Using VASP at the r2SCAN+rVV10 level, I obtained the Fermi velocity and density of states near the Fermi level of 8 crystals that contain selenium, as listed below. I did not relax the structures again, as this had been done beforehand with r2SCAN+D3(BJ). I obtained the mean atomic mass from the formula of each crystal, not from the calculations.

| crystal | structure | mean atomic mass (u) | mean Fermi velocity (×10⁵ m/s) | DOS within 0.2 eV of the Fermi level (states/eV per atom) |
|---|---|---|---|---|
| VSe2 | CdI2 type | 69.6 | 3.01 | 0.77 |
| TaSe2 | R3m | 113.0 | 2.78 | 0.75 |
| TaSeS | R3m | 97.3 | 2.75 | 0.75 |
| CuSe | P4/nmm | 71.3 | 4.62 | 0.66 |
| TaSe2 | R-3m | 113.0 | 5.06 | 0.53 |
| GeTeSe | P3m1 | 93.1 | 5.72 | 0.50 |
| CuSe | Pmmn | 71.3 | 5.29 | 0.44 |
| PtSe2 | CdI2 type | 117.7 | 3.47 | 0.16 |

Among these crystals, the Fermi velocity of GeTeSe is highest, at 5.72 ×10⁵ m/s, while that of TaSeS is lowest, at 2.75 ×10⁵ m/s. Crystals with a higher Fermi velocity mostly have a lower density of states near the Fermi level. The tendency does not hold for TaSe2 (R-3m) and PtSe2: although the Fermi velocity of TaSe2 (R-3m) (5.06 ×10⁵ m/s) is higher than that of PtSe2 (3.47 ×10⁵ m/s), the density of states near the Fermi level of TaSe2 (R-3m) (0.53 states/eV per atom) is higher than that of PtSe2 (0.16 states/eV per atom).